None of the numbers below were measured. The minimum direct gap, density and mean nearest-neighbour distance of these 13 crystals of two elements were calculated with PBEsol in VASP. Unlike the other properties, the mean atomic mass needs no calculation beyond simple arithmetic, since it comes straight from the formula.

```
crystal  structure  minimum direct gap (eV)  mean atomic mass (u)  density (g/cm³)  mean nearest-neighbour distance (Å)
CO2          Fd-3m                     3.94                  14.7            2.321                                 1.37
LiBr     NiAs type                     4.98                  43.4            3.653                                 2.70
MgSe      wurtzite                     2.52                  51.6            3.280                                 2.57
BaSi2         Pnma                     0.73                  64.5            3.820                                 2.72
In2S3         Imm2                     0.79                  65.2            4.220                                 2.44
MgS      rock salt                     3.71                  28.2            2.697                                 2.59
GeS2        P6_222                     1.00                  45.6            2.636                                 2.24
SnO2      P6_3/mmc                     1.58                  50.2            2.893                                 1.91
Si9Ge          I-4                     1.14                  32.5            2.662                                 2.36
InI      NiAs type                     0.49                 120.9            5.083                                 3.42
Ca2Ge         Pnma                     0.20                  50.9            3.134                                 3.01
Nb2S5         Pmmn                     0.78                  49.4            3.059                                 2.25
LiI       wurtzite                     4.32                  66.9            3.495                                 2.74
```

The mean nearest-neighbour distance generally follows the density. Crystals with a higher density mostly show a larger mean nearest-neighbour distance, even if not all of them do. In2S3 and Ca2Ge go against this trend. In2S3 has the higher density (4.220 g/cm³ against 3.134 g/cm³), yet its mean nearest-neighbour distance is smaller, at 2.44 Å against 3.01 Å.